### Computed distance to the site's neighbours and change in volume per atom of point defects in crystals that contain cobalt

Here are the distance to the site's neighbours and change in volume per atom for 14 point defects in crystals that contain cobalt. All values were calculated with EAM, using LAMMPS.

```
crystal   crystal structure                                            defect  mean distance to neighbours (Å)  change in volume (%)
Fe3Co2Ni             P4/mmm                                          11.1% Pt                             2.49                 -0.09
Co5Pd2                 R-3m                                             5% Ni                             2.55                 -0.09
CoNiPd                 P3m1                                            25% Ag                             2.66                  4.34
FeCoNiPt               Pmmm                                          12.5% Cu                             2.56                  0.01
CoCuPt                 P3m1                                          11.1% Ag                             2.65                  1.93
Co                      hcp  4.17% Fe, −3% biaxial strain in the (0001) plane                             2.46                  0.00
Fe5Co4Ni             P4/mmm                                            20% Cu                             2.50                  0.67
TaCo2           cubic Laves                        Zr-doped, cell of 24 atoms                             2.88                  0.76
Co2Ni9Pt             P4/mmm                                          5.56% Cu                             2.50                  0.29
FeCo2Ni                Cmmm                                          12.5% Al                             2.56                  1.21
Co2Ag             CdI2 type                                            25% Au                             2.77                  6.85
Al5Co2             P6_3/mmc                        Ni-doped, cell of 28 atoms                             2.76                  1.12
CoNiPt2                Pmmm                                            25% Al                             2.68                  2.46
Co3Cu                 P-6m2                                          8.33% Ni                             2.51                 -0.06
```

On the whole, the distance to the site's neighbours tends to be larger where the change in volume per atom is larger. This does not hold for CoNiPd with 25% Ag and Zr-doped TaCo2. Although CoNiPd with 25% Ag has a larger change in volume per atom, 4.34 % against 0.76 %, its distance to the site's neighbours of 2.66 Å is smaller than the 2.88 Å of Zr-doped TaCo2. Taking the 4 crystals that contain iron on their own, their distance to the site's neighbours averages 2.53 Å, against 2.64 Å for the rest.